### Computed values of defect formation energy and outward shift of the neighbours for point defects in crystals that contain oxygen

The following values of defect formation energy and outward shift of the neighbours were computed for 10 point defects in crystals that contain oxygen. All calculations were performed with MACE-MPA-0 in MACE.

| crystal | crystal structure | defect | defect formation energy (eV) | mean outward shift of neighbours (Å) |
|---|---|---|---|---|
| MgSiO3 | C2/m | O vacancy (next to 1 Si), cell of 29 atoms | 6.346 | -0.2 |
| SiGe2SnO8 | Cmmm | O vacancy (next to 1 Ge, 1 Si and 1 Sn), cell of 23 atoms | 4.593 | 0.0 |
| AlInO3 | R3c | O vacancy, cell of 39 atoms | 5.383 | 0.0 |
| AlGaCu2O4 | P-3m1 | Cu vacancy, −1.2% biaxial strain in the (0001) plane, cell of 31 atoms | 0.707 | 0.0 |
| MgGeO3 | C2/m | O vacancy (next to 1 Ge and 2 Mg), cell of 29 atoms | 3.971 | 0.1 |
| Ba2ScTaO6 | P4/mmm | O vacancy (next to 2 Sc), cell of 29 atoms | 5.381 | 0.1 |
| Si2GeSnO8 | Imm2 | Si vacancy (site 1 of 2), cell of 35 atoms | 12.934 | 0.2 |
| ZrO2 | Pca2_1 | Zr vacancy, cell of 23 atoms | 4.519 | 0.2 |
| Cu3AgO2 | R-3m | Ag-on-Cu antisite, cell of 24 atoms | 0.616 | 0.2 |
| ZrHfTi2O8 | Cmm2 | Ti vacancy (site 1 of 2), cell of 23 atoms | 14.357 | 0.3 |

The defect formation energy ranges from 0.616 eV for the Ag-on-Cu antisite in Cu3AgO2 to 14.357 eV for the Ti vacancy in ZrHfTi2O8. The outward shift of the neighbours and the defect formation energy appear to vary independently of each other in this set.

Each defect is neutral, and its energy is calculated for atoms exchanged with the pure elements.